### Status of the density and volume per atom calculations for crystals of space group P2_1/m

In this round I calculated density and volume per atom for 6 crystals of space group P2_1/m using SevenNet with SevenNet-0+D3(BJ), and I list the values here. I list the mean atomic mass for reference. It comes from the chemical formula, not from the calculations.

```
crystal	mean atomic mass (u)	density (g/cm³)	volume per atom (Å³)
BiSbSe3	113.5	6.902	27.31
HfSeS	96.5	7.047	22.74
ZrS3	46.9	3.889	20.01
Bi2BrClO2	94.2	7.951	19.68
HfS3	68.7	5.848	19.50
TiS3	36.0	3.422	17.47
```

The volume per atom ranges from 17.47 Å³ for TiS3 to 27.31 Å³ for BiSbSe3. Broadly, a crystal with a larger volume per atom also has a higher mean atomic mass in these results. The trend fails for ZrS3 and Bi2BrClO2. ZrS3 leads in volume per atom, 20.01 Å³ to 19.68 Å³, and yet its mean atomic mass of 46.9 u is lower than the 94.2 u of Bi2BrClO2.